**Table of work function and density of states near the Fermi level for films that contain ruthenium**

Below are 11 films that contain ruthenium. We calculated their work function and density of states near the Fermi level with LDA, using VASP 6.6.1. The structures used here come from an earlier relaxation with r2SCAN, which is another method.

| crystal | crystal structure | film | work function (eV) | DOS within 0.2 eV of the Fermi level (states/eV per atom) |
|---|---|---|---|---|
| IrRu(11-20) | R-3m | 8.1 Å | 4.9 | 1.41 |
| TiAlRu2(110) | P4/mmm | 4.3 Å | 4.8 | 1.24 |
| GaRu3(100) | I4/mmm | 3.7 Å | 5.0 | 0.87 |
| TiAlCoRu(110) | F-43m | 6.3 Å | 4.8 | 0.79 |
| ThRu2Ge2(100) | I4/mmm | 8.5 Å | 4.5 | 0.71 |
| RuO2(001) | rutile | 6.2 Å | 4.9 | 0.59 |
| Sc3AuRu2(101) | P4/mmm | 12.3 Å | 3.7 | 0.56 |
| Zr3Ru2MoSi3(010) | Amm2 | 17.7 Å | 4.2 | 0.55 |
| Al4CuRu(100) | I422 | 11.9 Å | 4.4 | 0.47 |
| Al3Ru2(101) | I4/mmm | 12.0 Å | 4.3 | 0.40 |
| PdRuSiGe(100) | P2_1 | 14.4 Å | 4.6 | 0.32 |

As a rule, a higher density of states near the Fermi level comes with a larger work function. There may be exceptions. Not all crystals follow it. Sc3AuRu2(101) has a higher density of states near the Fermi level than PdRuSiGe(100), 0.56 states/eV per atom versus 0.32 states/eV per atom. Its work function, however, is smaller: 3.7 eV versus 4.6 eV. Compare TiAlRu2(110) with RuO2(001) as well. The density of states near the Fermi level is 1.24 states/eV per atom for TiAlRu2(110) and 0.59 states/eV per atom for RuO2(001). So TiAlRu2(110) has the higher density of states near the Fermi level. But the work function of TiAlRu2(110) (4.8 eV) is smaller than that of RuO2(001) (4.9 eV). This is a further exception.